# Table of mean nearest-neighbour distance, density of states near the Fermi level and density for crystals of space group P6_3/mmc that contain bismuth

This file holds mean nearest-neighbour distance, density of states near the Fermi level and density for 6 crystals of space group P6_3/mmc that contain bismuth. The values come from r2SCAN calculations run in the unnamed plane-wave code. Unlike the other values, the mean atomic mass does not come from the calculations. It is fixed by the formula.

```
crystal  mean nearest-neighbour distance (Å)  DOS within 0.2 eV of the Fermi level (states/eV per atom)  density (g/cm³)  mean atomic mass (u)
Ti3Bi                                 2.8780                                                      1.456             7.91                    88
Zr3Bi                                 3.1339                                                      1.190             8.72                   121
Hf3Bi                                 3.0861                                                      1.168            13.87                   186
ZrBi                                  2.9692                                                      0.500             9.30                   150
Pt2Bi3                                2.8573                                                      0.456            13.53                   203
Sc2BiP                                2.7582                                                      0.428             6.05                    82
```

Crystals with a larger mean nearest-neighbour distance mostly have a higher density of states near the Fermi level as well. There are exceptions. Compare Hf3Bi and Ti3Bi. Hf3Bi has the larger mean nearest-neighbour distance, 3.0861 Å against 2.8780 Å. But its density of states near the Fermi level is lower, 1.168 states/eV per atom against 1.456 states/eV per atom.

The density of states near the Fermi level is highest for Ti3Bi and lowest for Sc2BiP. The values are 1.456 states/eV per atom and 0.428 states/eV per atom. Replacing one element by the next one down its group lowers the density of states near the Fermi level each time: Ti3Bi 1.456 states/eV per atom, Zr3Bi 1.190 states/eV per atom, Hf3Bi 1.168 states/eV per atom.